The table below gives the density and volume per atom of 10 elemental crystals, calculated with PBE in VASP.

| crystal | density (g/cm³) | volume per atom (Å³) |
|---|---|---|
| K (Pm-3m) | 0.81 | 80.0 |
| Ba (Pm-3n) | 3.51 | 64.9 |
| As (I4_132) | 2.90 | 43.0 |
| Ge (P6_422) | 5.54 | 21.8 |
| Li (Immm) | 0.57 | 20.1 |
| Ag (P1) | 10.04 | 17.8 |
| Ti (Pm-3n) | 4.55 | 17.5 |
| Cu (Fmmm) | 8.36 | 12.6 |
| Cu (bcc) | 8.74 | 12.1 |
| H (P2/m) | 0.25 | 6.6 |

Knowing the density of a crystal here tells you little about its volume per atom. In these notes, density always means mean atomic mass over volume per atom. The conversion is simple: mass in u, volume in Å³, and a factor of 1.6605 for g/cm³. The density runs from 0.25 g/cm³ for H up to 10.04 g/cm³ for Ag.